The table below lists the formation energy and basal-plane lattice thermal conductivity at 300 K of 11 crystals of space group I-4, all calculated with PET-MAD-S 1.6 in UPET 0.3.1.

```
crystal     formation energy (eV/atom)  basal-plane lattice thermal conductivity at 300 K (W/(m K))
Al4GaN5                          -1.45                                                        100.9
Al2GaInN4                        -0.99                                                         60.5
Al4GaAs5                         -0.58                                                         42.5
Al4GaP5                          -0.69                                                         40.3
ScAl2InN4                        -1.27                                                         39.6
Al4GaSb5                         -0.26                                                         32.7
YAl2InN4                         -1.20                                                         22.3
Cu2ZnSnSe4                       -0.48                                                          5.4
Al2CuAgTe4                       -0.44                                                          4.3
In2CuAgTe4                       -0.37                                                          3.4
Tl2CuAgTe4                       -0.19                                                          2.8
```

Across the table, the formation energy was generally lower for crystals whose basal-plane lattice thermal conductivity at 300 K was higher. The tendency did not hold for Al4GaAs5 and YAl2InN4. Although the basal-plane lattice thermal conductivity at 300 K of Al4GaAs5 was higher (42.5 W/(m K), compared with 22.3 W/(m K)), its formation energy came out higher (-0.58 eV/atom, compared with -1.20 eV/atom). With a basal-plane lattice thermal conductivity at 300 K of 40.3 W/(m K) for Al4GaP5 and 39.6 W/(m K) for ScAl2InN4, the two crystals were close in basal-plane lattice thermal conductivity at 300 K, yet their formation energy came out clearly apart, at -0.69 eV/atom and -1.27 eV/atom. A mean basal-plane lattice thermal conductivity at 300 K of 4.0 W/(m K) was found for the 4 crystals that contain copper, and one of 48.4 W/(m K) for all others. Of the crystals in the table, Al4GaN5 had the highest basal-plane lattice thermal conductivity at 300 K, at 100.9 W/(m K), and Tl2CuAgTe4 the lowest basal-plane lattice thermal conductivity at 300 K, at 2.8 W/(m K).